## Crystals of space group P-3 and their calculated band gap on the k-point mesh, formation energy and maximum atomic spin moment

We calculated the band gap on the k-point mesh, formation energy and maximum atomic spin moment of 7 crystals of space group P-3 with PBE+U as implemented in VASP 6.6.1, and the table that follows reports the values obtained. Gaps under 0.1 eV are given as zero. The mean atomic mass listed for each crystal follows from its formula alone and does not come from the calculations.

| crystal | gap on the k-point mesh (eV) | mean atomic mass (u) | formation energy (eV/atom) | max. spin moment of an atom (μB) |
|---|---|---|---|---|
| NaLi2V6O12 | 0.00 | 25.5 | -2.46 | 1.5 |
| Na8Fe2Ag6O9 | 0.00 | 43.5 | -1.04 | 4.2 |
| Na4Cr5O12 | 0.00 | 25.9 | -1.96 | 2.5 |
| NaV6Au2O12 | 0.00 | 43.6 | -1.92 | 1.7 |
| Li3Mn2AgF12 | 1.14 | 25.9 | -2.67 | 3.0 |
| Na2CrF6 | 1.76 | 23.6 | -2.88 | 2.0 |
| BaNi2Ge2O8 | 1.90 | 40.6 | -1.82 | 2.1 |

The calculated formation energy reaches its largest value for Na8Fe2Ag6O9, namely -1.04 eV/atom, and its smallest for Na2CrF6, namely -2.88 eV/atom. As a rule, though not without exceptions, the crystals with a higher formation energy are also those with a higher mean atomic mass. Not all crystals follow the trend, as NaLi2V6O12 and Li3Mn2AgF12 show. The formation energy is higher for NaLi2V6O12 (-2.46 eV/atom versus -2.67 eV/atom), but the mean atomic mass of NaLi2V6O12, 25.5 u, is lower than that of Li3Mn2AgF12, 25.9 u.

These results say nothing about whether all of the crystals can be made, and some of them have so far existed only on paper.